We use GPAW with PBEsol to calculate the band gap, effective electron mass and mean nearest-neighbour distance of 17 crystals of space group I-42m. The table shows the results.

```
crystal	band gap (eV)	electron mass (mₑ)	mean nearest-neighbour distance (Å)
AlCd2AuTe4	0.43	0.05	2.689
BaAg2GeS4	0.45	0.20	2.432
MgCd2HgSe4	0.63	0.07	2.597
ZrZnCu2Se4	0.77	0.60	2.425
Zn2GaCuS4	1.23	0.15	2.294
Al4As3P	1.24	0.30	2.412
Na2CdSnSe4	1.31	0.18	2.730
ScCd2CuS4	1.38	0.30	2.373
TiCu4S4	1.40	0.78	2.292
BaTiAl2O6	1.45	1.41	1.986
Na2CdSnS4	1.86	0.25	2.596
MgAl2Se4	2.00	0.18	2.438
Mg2AlCuS4	2.04	0.22	2.318
LaAl2BiO6	2.49	0.29	2.020
BaSrZr2O6	3.51	0.69	2.209
KLaZr2O6	3.71	3.05	2.188
LaLuAl2O6	3.79	0.70	1.992
```

At 2.730 Å, the mean nearest-neighbour distance of Na2CdSnSe4 is the largest mean nearest-neighbour distance in the table. The smallest mean nearest-neighbour distance belongs to BaTiAl2O6, with 1.986 Å. As a rule, the table shows a smaller mean nearest-neighbour distance for crystals whose effective electron mass is larger. Na2CdSnS4 does not follow this trend. Its effective electron mass is larger than that of Zn2GaCuS4 (0.25 mₑ against 0.15 mₑ), but its mean nearest-neighbour distance is larger (2.596 Å against 2.294 Å).